**Computed densities of crystals of space group Fmmm that contain sulfur**

The table holds calculated densities. It covers 6 crystals of space group Fmmm that contain sulfur. The method is optB88-vdW, and the program is CP2K 2026.2. Mean atomic masses were not calculated by the method. They are taken from the formula.

\begin{tabular}{lrr}
\hline
crystal & mean atomic mass (u) & density (g/cm³) \\
\hline
Cs2Pd3S4 & 79.3 & 4.91 \\
GaInTeS & 86.1 & 5.05 \\
Te2S & 95.8 & 5.12 \\
GaTlTeS & 108.4 & 6.44 \\
Cs2Pt3S4 & 108.8 & 6.67 \\
GaAuTeS & 106.6 & 7.47 \\
\hline
\end{tabular}

The density ranges from 4.91 g/cm³ for Cs2Pd3S4 to 7.47 g/cm³ for GaAuTeS. Where the density is higher, the mean atomic mass is usually higher too. GaAuTeS and GaTlTeS run against this tendency. The density of GaAuTeS is higher, at 7.47 g/cm³ against 6.44 g/cm³. Yet its mean atomic mass is lower, at 106.6 u against 108.4 u. Of the two, GaTlTeS has heavier atoms. It is still the less dense crystal. Its atoms take up more room, at 27.960 Å³ per atom against 23.698 Å³ for GaAuTeS. Density is mean atomic mass divided by volume per atom, so this explains the difference.